**Point defects in crystals that contain cadmium: calculated distance to the site's neighbours and change in volume per atom**

Calculations with SevenNet-l3i5 in SevenNet 0.13.0 provided the distance to the site's neighbours and change in volume per atom of 12 point defects in crystals that contain cadmium, which are listed in the table below.

```
crystal,crystal structure,defect,mean distance to neighbours (Å),change in volume (%)
Ti2CdPb,Pmmm,"Al-doped, cell of 32 atoms",2.97,-0.7
ZnCd2TeSe2,P3m1,12.5% Bi,2.86,2.7
ZnCd2S3,P3m1,"Sb-doped, cell of 24 atoms",2.76,3.3
Mg2ZnCdS4,Pm,"Cl-doped, cell of 32 atoms",2.74,1.7
ZnCdTe2,P3m1,25% As,2.60,-4.3
Cd2SeS,P3m1,"In-doped, −2.4% biaxial strain in the (0001) plane, cell of 36 atoms",2.59,0.2
Al2CdS4,I-4,"Au-doped, cell of 35 atoms",2.51,-1.1
CdO,rock salt,"F-doped, cell of 32 atoms",2.49,0.8
HgCdSe2,P-4m2,"25% Al, +0.5% biaxial strain in the (001) plane",2.48,-2.1
Mg2ZnCdO4,Pm,25% Bi,2.30,7.5
MgZn2CdO4,Pm,6.25% F,2.25,1.2
ZnCdO2,Pmm2,"25% In, +1% biaxial strain in the (100) plane",2.15,0.3
```

The largest change in volume per atom in the table belongs to Mg2ZnCdO4 with 25% Bi (7.5 %), the smallest to ZnCdTe2 with 25% As (-4.3 %). The change in volume per atom and the distance to the site's neighbours show no clear relation in this table.